Table of density of states near the Fermi level and Fermi velocity for crystals of two elements

What follows is a table of density of states near the Fermi level and Fermi velocity for 10 crystals of two elements, computed with CP2K at the LDA level. The calculations start from crystal structures that had previously been relaxed with r2SCAN. The column with the mean atomic mass is taken from the formula of each crystal rather than from the calculations.

\begin{tabular}{lrrrr}
\hline
crystal & structure & mean atomic mass (u) & DOS within 0.2 eV of the Fermi level (states/eV per atom) & mean Fermi velocity (×10⁵ m/s) \\
\hline
YSe & rock salt & 83.9 & 0.500 & 8.435 \\
GaAs & NiAs type & 72.3 & 0.433 & 8.183 \\
CoNi2 & CdI2 type & 58.8 & 1.193 & 3.079 \\
VNi2 & Immm & 56.1 & 0.866 & 3.479 \\
TiCu & WC type & 55.7 & 1.167 & 2.738 \\
LaC2 & I4/mmm & 54.3 & 0.311 & 8.311 \\
TiFe & CsCl type & 51.9 & 0.338 & 3.748 \\
Cr2Al & I4/mmm & 43.7 & 0.864 & 2.725 \\
YC2 & I4/mmm & 37.6 & 0.258 & 9.374 \\
VB2 & P6/mmm & 24.2 & 0.409 & 4.887 \\
\hline
\end{tabular}

Among the crystals listed, the highest Fermi velocity belongs to YC2 (9.374 ×10⁵ m/s) and the lowest Fermi velocity to Cr2Al (2.725 ×10⁵ m/s). The densities of states near the Fermi level and Fermi velocities in the table broadly move in opposite directions, so that a crystal with a higher density of states near the Fermi level usually has a lower Fermi velocity. An example that runs the other way is YSe, whose density of states near the Fermi level of 0.500 states/eV per atom is higher than the 0.338 states/eV per atom of TiFe, while its Fermi velocity, 8.435 ×10⁵ m/s, is higher than the 3.748 ×10⁵ m/s found for TiFe.